# Table of formation energies for crystals that contain tantalum

For 17 crystals that contain tantalum I ran PBEsol calculations in VASP 6.6.1. The table shows the resulting formation energies. The mean atomic mass isn't a calculated result. It follows directly from the formula.

```
crystal       structure  formation energy (eV/atom)  mean atomic mass (u)
TaNbVO6            C2/m                      -2.671                 46.75
KLiTa2O6             R3                      -2.722                 50.39
HfTaAl3C4         P-6m2                      -0.424                 54.27
Ti4Ta2CrAlC4      P-3m1                      -0.635                 56.70
Ta2V3MoC6          P3m1                      -0.444                 56.90
CsLaTaFeO6        F-43m                      -2.379                 60.46
TaNb5N6             P-6                      -1.373                 60.79
TaNbV2Si4          Pmmm                      -0.342                 61.01
Hf2Ti3TaN6           Cm                      -1.816                 63.80
Zr3Ta2MoC6         P3m1                      -0.704                 66.97
TaMoN2              P-6                      -0.924                 76.23
HfTaPb2O6        P4/mmm                      -2.380                 86.98
Ta2W3Si5Ge5          Cm                      -0.283                 94.47
TaW6N7              R-3                      -0.208                 98.72
Ta2NbGe6           C222                      -0.359                 98.95
ZrTa5NiGe2         Amm2                      -0.326                133.33
ZrTiTa2W2          Pmma                       0.148                144.78
```

The mean atomic mass and the formation energy follow each other fairly well: a higher mean atomic mass mostly means a higher formation energy, with some exceptions. It doesn't hold for every pair. For HfTaPb2O6 I get a mean atomic mass of 86.98 u and a formation energy of -2.380 eV/atom, for HfTaAl3C4 a mean atomic mass of 54.27 u and a formation energy of -0.424 eV/atom, so HfTaPb2O6 has the higher mean atomic mass but its formation energy is lower. ZrTiTa2W2 has the highest formation energy in the table at 0.148 eV/atom, and KLiTa2O6 has the lowest formation energy at -2.722 eV/atom.